The table lists band gap and electron affinity for 6 sheets that contain oxygen. All values were calculated at the PBE+rVV10L level with VASP 6.6.1. Structure relaxation was done separately, with PBE+D3(BJ).

\begin{tabular}{lrrr}
\hline
crystal & form & band gap (eV) & electron affinity (eV) \\
\hline
SnO2 & 2 layers & 2.2 & 6.091 \\
PbO & 2 layers & 2.3 & 2.422 \\
NaBH4O4 & single layer & 4.6 & 1.350 \\
SbBrO & 2 layers & 1.6 & 5.066 \\
SnO & single layer & 3.0 & 2.452 \\
MgH2O2 & 3 layers & 3.3 & 1.127 \\
\hline
\end{tabular}

NaBH4O4 has the largest band gap here (4.6 eV). SbBrO has the smallest (1.6 eV). A larger band gap mostly goes with a smaller electron affinity here. SnO2 breaks the pattern when set beside SbBrO. Its band gap is larger (2.2 eV against 1.6 eV). Its electron affinity, however, is larger (6.091 eV against 5.066 eV).